We ran PBE calculations in the unnamed code for 10 point defects in crystals that contain strontium. The table shows the resulting density of states near the Fermi level and change in volume per atom.

| crystal | crystal structure | defect | DOS within 0.4 eV of the Fermi level (states/eV per atom) | change in volume (%) |
|---|---|---|---|---|
| Sr3LaSi8 | R32 | Ga-doped, cell of 24 atoms | 0.31 | 0.722 |
| Sr2Cu6P5 | I4/mmm | 10% As | 0.23 | 1.411 |
| SrPd2As2 | P4/mmm | 8.33% In | 0.36 | 2.764 |
| SrHg | CsCl type | Ag-doped, cell of 32 atoms | 0.71 | -0.373 |
| SrCu4As2 | R-3m | 12.5% S | 0.23 | -0.638 |
| SrCa5 | C2/m | Hf-doped, cell of 36 atoms | 1.29 | -3.071 |
| SrPtAs | P6_3/mmc | Ge-doped, cell of 24 atoms | 0.53 | -0.071 |
| BaSr | CsCl type | K-doped, cell of 32 atoms | 1.50 | 0.349 |
| SrGe2PbO6 | P4/mmm | Na-doped, cell of 40 atoms | 0.13 | -0.863 |
| SrAl2GaSi | P-3m1 | In-doped, cell of 40 atoms | 0.31 | 1.102 |

The density of states near the Fermi level ranges from 0.13 states/eV per atom for Na-doped SrGe2PbO6 to 1.50 states/eV per atom for K-doped BaSr. We see no clear pattern between density of states near the Fermi level and change in volume per atom in this set.